# A look at surface energy and net spin moment per atom in films that contain iron

The following table brings together 10 films that contain iron, with surface energy and net spin moment per atom for each, as calculated with PBE in the program VASP.

```
crystal         crystal structure    film  surface energy (J/m²)  net moment per atom (μB)
YFeAsS(100)                P4/nmm   4.4 Å                  0.352                      0.50
LiFeO2(001)              I4_1/amd   4.2 Å                  0.519                      1.07
FeCoNi(001)                  P2/m  18.4 Å                  2.035                      1.67
MnFeTe2(11-20)              P-3m1   8.3 Å                  0.663                      1.68
Fe2Ni(001)                 I4/mmm  16.7 Å                  2.487                      1.97
Fe3Pd(010)                   Cmmm   8.4 Å                  1.673                      2.13
FeCo(010)                    Cmmm   8.1 Å                  2.268                      2.25
MnFeCo2(010)                 Immm   4.1 Å                  2.075                      2.44
Fe5Co(010)                   Cmmm   4.0 Å                  2.325                      2.54
MnFe2Co(010)                 Imm2   4.0 Å                  2.267                      2.63
```

- As a rule, crystals with a higher surface energy here also have a larger net spin moment per atom, though the pattern is not without exceptions.
- Fe2Ni(001) and MnFeCo2(010) go against the tendency: Fe2Ni(001) has the higher surface energy of the two (2.487 J/m² against 2.075 J/m²), while its net spin moment per atom is smaller (1.97 μB against 2.44 μB).
- A mean surface energy of 2.194 J/m² for the 5 crystals that contain cobalt stands against 1.139 J/m² for all the others.